Calculated band gap and refractive index of crystals of three elements

This table holds 6 crystals of three elements. For each one it gives the band gap and refractive index, as calculated with PBEsol in the unnamed code.

| crystal | structure | band gap (eV) | long-wavelength refractive index |
|---|---|---|---|
| SnPbO3 | R3m | 1.2 | 2.4 |
| Ge2SiN4 | R3m | 1.9 | 2.5 |
| Si7SnC8 | Pm | 1.4 | 2.8 |
| Si3GeO8 | C2/m | 3.9 | 1.9 |
| Li4ClF3 | Pm-3m | 7.4 | 1.5 |
| LaCuO2 | P6_3/mmc | 2.4 | 2.2 |

Li4ClF3 has the largest band gap in the table, 7.4 eV. SnPbO3 has the smallest, 1.2 eV. In most cases, a crystal with a higher refractive index has a smaller band gap. This is a tendency, not a law. Compare Ge2SiN4 and SnPbO3: refractive index 2.5 and 2.4, band gap 1.9 eV and 1.2 eV. Here the crystal with the higher refractive index has the larger band gap, against the trend.